### Crystals that contain calcium and their density and formation energy

So far, 18 crystals that contain calcium have been calculated with PBEsol in the unnamed plane-wave code, and their density and formation energy are listed in the table.

| crystal | structure | density (g/cm³) | formation energy (eV/atom) |
|---|---|---|---|
| CaPb2 | Pnma | 8.456 | -0.374 |
| CaCuBi | Pnma | 7.513 | -0.491 |
| SrCaHf2O6 | P4/mmm | 7.048 | -3.313 |
| CaNb2PbO6 | P4/mmm | 6.815 | -2.440 |
| SrCaTiPtO6 | I-4 | 6.677 | -2.422 |
| Ca2Zn5Ni5 | P-3m1 | 6.614 | -0.233 |
| Ba2CaSn3O9 | Cmmm | 6.608 | -2.254 |
| SrCaRu2O6 | P4/nbm | 6.117 | -1.861 |
| Ca3Ag3SbP2 | P-62m | 5.579 | -0.761 |
| BaCaZr2O6 | Pm | 5.274 | -3.310 |
| CaCdSnH2 | P3m1 | 5.267 | -0.238 |
| Sr4Ca2Li3Pt3 | P1 | 4.788 | -0.451 |
| SrCaO2 | P-3m1 | 4.423 | -2.799 |
| Ca3VSe4 | Pm-3m | 4.342 | -1.534 |
| CaAlGaSe4 | I-4 | 4.215 | -1.039 |
| Ca2CrHgS4 | P4/mmm | 3.751 | -1.025 |
| CaAlGe | P-6m2 | 3.479 | -0.469 |
| Ca6As3P | R-3m | 2.663 | -0.901 |

At -0.233 eV/atom, the formation energy of Ca2Zn5Ni5 is the highest in the set, while SrCaHf2O6 comes lowest with -3.313 eV/atom. As far as this table goes, knowing the formation energy says little about the density. Taking the 7 crystals that contain oxygen separately, their mean formation energy is -2.628 eV/atom, and that of the others -0.683 eV/atom.

Some of these crystals exist only on paper, and calculations like these do not tell whether all of them can be made.